Calculated values of minimum direct gap and linear thermal expansion coefficient at 300 K for crystals that contain sulfur

Using VASP, PBEsol calculations were carried out for 13 crystals that contain sulfur. The table holds their calculated minimum direct gap and linear thermal expansion coefficient at 300 K.

```
crystal,minimum direct gap (eV),linear thermal expansion at 300 K (×10⁻⁶/K)
ZrS2 (Fd-3m),0.28,10.4
ZnCu2GeS4 (I-42m),0.44,7.8
Cd2HgS3 (Imm2),0.45,3.1
MgZn2TeS2 (P3m1),0.46,6.6
Cu2HgSiS4 (I-42m),0.50,7.6
ZnCd2Te2S (I-4m2),0.58,6.1
Cd4Se3S (Cm),0.61,2.9
RuAsS (P2_1/c),1.31,5.9
ScCuS2 (P3m1),1.49,11.4
InPS4 (I-4),2.41,15.2
Be2CdS3 (I-4m2),2.60,6.1
SiS2 (Cc),2.72,11.4
MgS (R3m),3.32,4.9
```

The linear thermal expansion coefficient at 300 K was largest for InPS4, with 15.2 ×10⁻⁶/K, and smallest for Cd4Se3S, with 2.9 ×10⁻⁶/K. No clear relation between the linear thermal expansion coefficient at 300 K and the minimum direct gap appeared in this table. For the 4 entries that contain cadmium, the mean linear thermal expansion coefficient at 300 K came to 4.5 ×10⁻⁶/K. For the others it came to 9.0 ×10⁻⁶/K.